**Calculated maximum atomic spin moment, density of states near the Fermi level and mean nearest-neighbour distance for films that contain gold**

This table contains calculated values of maximum atomic spin moment, density of states near the Fermi level and mean nearest-neighbour distance for 12 films that contain gold. The calculations used PBEsol and were carried out in GPAW 26.7.0.

\begin{tabular}{lrrrrr}
\hline
crystal & crystal structure & film & max. spin moment of an atom (μB) & DOS within 0.2 eV of the Fermi level (states/eV per atom) & mean nearest-neighbour distance (Å) \\
\hline
Mn2Au5(100) & C2/m & 4.5 Å & 3.999 & 0.459 & 2.73 \\
MnAlAu2(110) & Heusler & 8.9 Å & 3.879 & 0.455 & 2.71 \\
MnAu2(001) & I4/mmm & 17.4 Å & 3.799 & 0.443 & 2.75 \\
Mn2AuIr(110) & P4/mmm & 4.0 Å & 3.780 & 0.927 & 2.64 \\
MnZn2Au(110) & P4/mmm & 7.8 Å & 3.409 & 0.581 & 2.63 \\
Fe2Au3(111) & – & 12 Å, Fe at the surface & 2.942 & 1.047 & 2.71 \\
VAu4(110) & I4/m & 9.0 Å & 1.917 & 0.905 & 2.76 \\
InCoAuBi(010) & Pmn2\_1 & 14.2 Å & 0.789 & 0.777 & 2.64 \\
Ni3Au2(111) & – & 10 Å, Au at the surface & 0.743 & 1.206 & 2.44 \\
Ni2Au3(111) & – & 12 Å, Ni at the surface & 0.648 & 1.616 & 2.66 \\
NiAu2(110) & – & 9 Å, Ni at the surface & 0.579 & 1.234 & 2.52 \\
TiCu2Au(110) & P4/mmm & 6.7 Å & 0.468 & 0.889 & 2.60 \\
\hline
\end{tabular}

The largest maximum atomic spin moment in the table belongs to Mn2Au5(100) (3.999 μB), the smallest to TiCu2Au(110) (0.468 μB). A higher density of states near the Fermi level is mostly accompanied by a smaller maximum atomic spin moment. The tendency does not hold for Mn2AuIr(110) compared with InCoAuBi(010). Although the density of states near the Fermi level of Mn2AuIr(110) is higher (0.927 states/eV per atom against 0.777 states/eV per atom), its maximum atomic spin moment, 3.780 μB, is larger than the 0.789 μB of InCoAuBi(010). Another exception occurs for Fe2Au3(111) relative to TiCu2Au(110). Density of states near the Fermi level: 1.047 states/eV per atom for Fe2Au3(111), 0.889 states/eV per atom for TiCu2Au(110), so the density of states near the Fermi level of Fe2Au3(111) is higher. Maximum atomic spin moment: 2.942 μB for Fe2Au3(111), 0.468 μB for TiCu2Au(110), so the maximum atomic spin moment of Fe2Au3(111) is larger. For the subset of 5 crystals that contain manganese, the average maximum atomic spin moment is 3.773 μB. The complementary subset averages 1.155 μB.